**Computed volume per atom, density, band gap and formation energy for crystals that contain sulfur**

Calculated with PBEsol in SIESTA 5.4.2, the volume per atom, density, band gap and formation energy of 11 crystals that contain sulfur are collected in the table below.

```
crystal,structure,volume per atom (Å³),density (g/cm³),band gap (eV),formation energy (eV/atom)
AsS,rock salt,18.895,4.701,0.0,-0.010
InS,I4/mcm,24.429,4.992,0.0,-0.500
ScGaAg2S4,I-42m,22.364,4.257,1.4,-0.837
Zn4Cd4Te5S3,P3m1,27.880,5.380,0.0,-0.381
Zn7Se2S5,I-4m2,20.501,4.489,1.9,-0.747
NiS,NiAs type,12.680,5.942,0.0,-0.435
Cr2S3O3,Cmmm,16.053,3.209,0.0,-0.909
ZnCuS4,P2_1/c,16.203,4.393,0.0,-0.456
Mg5HgTe5S,Cm,31.991,4.292,1.6,-0.784
TaSnTe2S2,Imm2,28.491,6.013,0.0,-0.475
Cd8Te4Se3S,P3m1,30.257,5.758,0.2,-0.374
```

The density ranges from 3.209 g/cm³ for Cr2S3O3 to 6.013 g/cm³ for TaSnTe2S2. Taken over the whole table, a higher formation energy is mostly found together with a higher density. The tendency does not hold for TaSnTe2S2 and AsS. Of the two, TaSnTe2S2 has the higher density (6.013 g/cm³ against 4.701 g/cm³), while its formation energy is lower: -0.475 eV/atom against -0.010 eV/atom. Averaged over the 4 crystals that contain tellurium, the density comes to 5.361 g/cm³. For the others the mean is 4.569 g/cm³.